## Calculated net spin moment per atom and mean nearest-neighbour distance for films that contain nickel

For 12 films that contain nickel, net spin moment per atom and mean nearest-neighbour distance were calculated with PBE in the unnamed code. The table sums up what came out.

```
crystal             crystal structure                    film  net moment per atom (μB)  mean nearest-neighbour distance (Å)
Fe5Ni4Pt(110)                    Pmmm                   8.4 Å                       1.7                                 2.48
FeNi(101)                      P4/mmm                  16.5 Å                       1.7                                 2.49
Mn3Ga2InNi6(10-10)              P-3m1                  10.8 Å                       1.1                                 2.45
Ni2PtRu(100)                        –  9 Å, Ru at the surface                       0.7                                 2.56
CrNiTeSe(11-20)                     –  8 Å, Se at the surface                       0.7                                 2.51
MnAl2Ni(110)                   P4/mmm                   7.9 Å                       0.7                                 2.48
Ni2Pd(11-20)                    P-3m1                   4.0 Å                       0.6                                 2.42
NiPd(10-11)                      R-3m                   4.6 Å                       0.5                                 2.49
NiAu(10-10)                      R-3m                   6.5 Å                       0.3                                 2.56
Ni2AgAu(010)                     C2/m                   8.3 Å                       0.2                                 2.55
Al2CoNi(110)                   P4/mmm                   6.1 Å                       0.1                                 2.45
Al3CoNiPt(110)                   C2/m                  14.6 Å                       0.0                                 2.46
```

There is no obvious pattern connecting net spin moment per atom with mean nearest-neighbour distance in the table.